The table lists the Fermi velocity and density of states near the Fermi level of 20 crystals of space group Pmmm, calculated with PBE in CP2K. Before the property calculations, each structure was relaxed with PBEsol.

| crystal | mean Fermi velocity (×10⁵ m/s) | DOS within 0.2 eV of the Fermi level (states/eV per atom) |
|---|---|---|
| PdPt3 | 3.1 | 1.79 |
| CuAgRu2 | 3.3 | 1.25 |
| NiRu3 | 3.8 | 1.20 |
| Co2CuPt | 2.9 | 1.03 |
| NbAlCoNi | 3.4 | 0.78 |
| ZrNbSi2 | 5.2 | 0.56 |
| NbCoNiIr | 3.2 | 0.55 |
| ZrWSi2 | 5.5 | 0.55 |
| ZrTaSi2 | 5.8 | 0.53 |
| AgSbS2 | 5.4 | 0.52 |
| HfTaSi2 | 6.0 | 0.51 |
| Hf2SiGe | 4.7 | 0.44 |
| ZrHfSi2 | 4.5 | 0.43 |
| NbW2Mo | 7.7 | 0.41 |
| Ta2AlGa | 5.8 | 0.39 |
| ScTaH2 | 3.6 | 0.37 |
| In2CuAg | 10.4 | 0.31 |
| Cu3Pd | 8.0 | 0.30 |
| Al2CuAg | 11.3 | 0.24 |
| Zn2PdPt | 10.5 | 0.20 |

- A higher Fermi velocity mostly goes with a lower density of states near the Fermi level, though not in every case.
- Exceptions exist. One is ZrTaSi2, whose Fermi velocity of 5.8 ×10⁵ m/s is higher than the 3.6 ×10⁵ m/s of ScTaH2, while its density of states near the Fermi level of 0.53 states/eV per atom is higher than the 0.37 states/eV per atom of ScTaH2.
- The highest density of states near the Fermi level in the table belongs to PdPt3 (1.79 states/eV per atom), the lowest density of states near the Fermi level to Zn2PdPt (0.20 states/eV per atom).
- A mean density of states near the Fermi level of 1.01 states/eV per atom holds for the 3 crystals that contain platinum, compared with 0.55 states/eV per atom for the remaining ones.